# Elastic constant C13, volume per atom and Debye temperature in crystals of space group P6_222

Below are 11 crystals of space group P6_222. For each, the elastic constant C13, volume per atom and Debye temperature are given. The values come from PBEsol calculations in the unnamed plane-wave code.

```
crystal  C13 (GPa)  volume per atom (Å³)  elastic Debye temperature (K)
MoPb2           77                21.528                          225.5
SrPt2Si        109                19.861                          235.5
TiO2            71                19.634                          303.6
MoSn2           87                19.124                          357.1
NbGe2           72                15.872                          492.6
WGe2           135                14.934                          396.3
NbSi2           83                14.385                          688.7
TaSi2           92                14.300                          551.0
WSi2           149                13.306                          553.5
MoSi2          131                13.222                          696.0
CrSi2          112                11.585                          825.6
```

The volume per atom ranges from 11.585 Å³ for CrSi2 to 21.528 Å³ for MoPb2. The volume per atom and the Debye temperature tend to move in opposite directions. A larger volume per atom usually comes with a lower Debye temperature. An exception: NbGe2 has a larger volume per atom than WGe2 (15.872 Å³ against 14.934 Å³). Its Debye temperature is higher all the same (492.6 K against 396.3 K). Of the crystals listed, 6 contain silicon. Mean volume per atom: 14.443 Å³. Mean for the remainder: 18.218 Å³. One element moves down its group in the series CrSi2 11.585 Å³, MoSi2 13.222 Å³, WSi2 13.306 Å³. The volume per atom increases at every step.